Here we give calculated change in volume per atom, distance to the site's neighbours and maximum gap near the Fermi level for 6 point defects in crystals that contain indium. All values come from PBE runs in the unnamed plane-wave code.

| crystal | crystal structure | defect | change in volume (%) | mean distance to neighbours (Å) | max. gap near the Fermi level (eV) |
|---|---|---|---|---|---|
| Al3GaIn2N6 | P3m1 | Si-doped, cell of 36 atoms | 4.5 | 2.42 | 0.4 |
| AlGa2In2P5 | I-4m2 | Ge-doped, cell of 50 atoms | 0.5 | 2.58 | 0.9 |
| Sc4AlInN6 | C2/m | 8.33% O | 0.0 | 2.30 | 1.0 |
| LaInCu2O4 | C2/m | 6.25% N, +2% biaxial strain in the (001) plane | 0.0 | 1.78 | 0.7 |
| BaSrIn2O5 | Cc | La-doped, cell of 36 atoms | -0.3 | 2.67 | 1.1 |
| Y2Al2GaInN6 | P1 | 25% Ti | -2.3 | 1.96 | 2.0 |

Crystals with a larger change in volume per atom tend to have a smaller maximum gap near the Fermi level. Despite a change in volume per atom of 0.5 %, larger than the 0.0 % of LaInCu2O4 with 6.25% N, Ge-doped AlGa2In2P5 has a maximum gap near the Fermi level of 0.9 eV, which is larger than the 0.7 eV of LaInCu2O4 with 6.25% N. Of all entries, Y2Al2GaInN6 with 25% Ti has the largest maximum gap near the Fermi level, at 2.0 eV, and Si-doped Al3GaIn2N6 the smallest, at 0.4 eV.